## Crystals that contain platinum: maximum atomic spin moment and degree of spin polarisation near the Fermi level

For 6 crystals that contain platinum, FLEUR calculations at the PBE level give the maximum atomic spin moment and degree of spin polarisation near the Fermi level shown below. Before these calculations, each structure was relaxed with LDA. The mean atomic mass is derived from the formula alone.

```
crystal    structure  max. spin moment of an atom (μB)  mean atomic mass (u)  degree of spin polarisation (%)
FePd3Pt4       P-4m2                               3.2                144.43                              4.4
Fe2CoPtB2       Fmm2                               2.0                 64.55                             41.0
FeNi2Pt         Pmmm                               2.8                 92.08                             53.1
FeNi3Pt4       P-4m2                               3.0                126.53                             39.9
MnGaPt      P6_3/mmc                               3.2                106.58                             30.0
Co5Ni2Pt3       P2/m                               1.8                 99.73                             65.1
```

A larger maximum atomic spin moment tends to go with a lower degree of spin polarisation near the Fermi level. FeNi2Pt and Fe2CoPtB2 break the pattern. The maximum atomic spin moment of FeNi2Pt is larger (2.8 μB against 2.0 μB), but its degree of spin polarisation near the Fermi level is higher (53.1 % against 41.0 %). Mean degree of spin polarisation near the Fermi level: 52.7 % for the 3 crystals that contain nickel, 25.1 % for the rest. The highest degree of spin polarisation near the Fermi level belongs to Co5Ni2Pt3 (65.1 %), the lowest to FePd3Pt4 (4.4 %).